### Calculated values of minimum direct gap and effective hole mass for a set of crystals that contain gallium

This table collects 7 crystals that contain gallium. Their minimum direct gap and effective hole mass were calculated with VASP at the vdW-DF-cx level. The geometries going into these calculations come from a prior relaxation with PBEsol. The mean atomic mass column needs no calculation of its own, since the formula fixes it.

\begin{tabular}{lrrrr}
\hline
crystal & structure & mean atomic mass (u) & minimum direct gap (eV) & hole mass (mₑ) \\
\hline
GaAlAs2 & R3m & 61.6 & 0.8 & 0.176 \\
GaAlP2 & R3m & 39.7 & 1.8 & 0.267 \\
Sc2GaN3 & Immm & 33.6 & 1.7 & 0.442 \\
GaAlN2 & R3m & 31.2 & 2.7 & 0.507 \\
GaIn2N3 & Immm & 56.9 & 0.4 & 0.648 \\
Al2GaN3 & Immm & 27.6 & 2.9 & 0.722 \\
RbGaH4 & I-4m2 & 26.5 & 3.9 & 0.969 \\
\hline
\end{tabular}

The largest effective hole mass in this set belongs to RbGaH4 (0.969 mₑ). The smallest belongs to GaAlAs2 (0.176 mₑ). On the whole, effective hole mass and mean atomic mass move in opposite directions here: a larger effective hole mass usually comes with a lower mean atomic mass. The trend does not hold for GaIn2N3 and Sc2GaN3. GaIn2N3 has a larger effective hole mass than Sc2GaN3 (0.648 mₑ and 0.442 mₑ). Its mean atomic mass of 56.9 u is still higher than the 33.6 u of Sc2GaN3. Averaged over the 4 crystals that contain aluminium, the effective hole mass is 0.418 mₑ. For the remaining crystals it is 0.686 mₑ.